Using HSE06 in the unnamed code, the gap between filled and empty levels and change in volume per atom were calculated for 17 point defects in crystals that contain boron, and the results are tabulated below.

```
crystal    crystal structure                      defect  gap between filled and empty levels (eV)  change in volume (%)
YAl3B4O12                R32  In-doped, cell of 40 atoms                                     6.287                  5.20
B                       R-3m  Li-doped, cell of 48 atoms                                     0.798                  0.36
SiB3                    Imma  Bi-doped, cell of 64 atoms                                     0.000                  2.21
Mg3BN3              P6_3/mmc  Ga-doped, cell of 56 atoms                                     2.349                  1.54
Ga3B4P7                I-4m2                      25% Sn                                     0.000                 12.98
Al3InBAs5                R3m  Ga-doped, cell of 40 atoms                                     0.501                 −1.18
CuBSe2                 I-42d   S-doped, cell of 32 atoms                                     2.383                 −1.10
Ga5InBAs7                R3m                       5% Be                                     0.000                 −1.21
CuBC4N4                P-43m  As-doped, cell of 40 atoms                                     4.020                  3.54
AgBC4N4                P-43m   P-doped, cell of 40 atoms                                     5.159                  2.03
CuBS2                  I-42d  Ag-doped, cell of 40 atoms                                     2.776                  1.43
InAg2BSe4                I-4  Tl-doped, cell of 32 atoms                                     1.301                  0.53
BaGeB2O6                 R-3                    12.5% Al                                     5.866                  2.04
MgB4                    Pnma  Sn-doped, cell of 40 atoms                                     0.000                  6.61
SrB2C2                I4/mcm  Ga-doped, cell of 40 atoms                                     0.795                  3.21
CaPdBN                P4/nmm   O-doped, cell of 32 atoms                                     0.000                 −0.20
BP               zinc blende  In-doped, cell of 54 atoms                                     1.647                  3.74
```

The data show no evident relation between the gap between filled and empty levels and the change in volume per atom.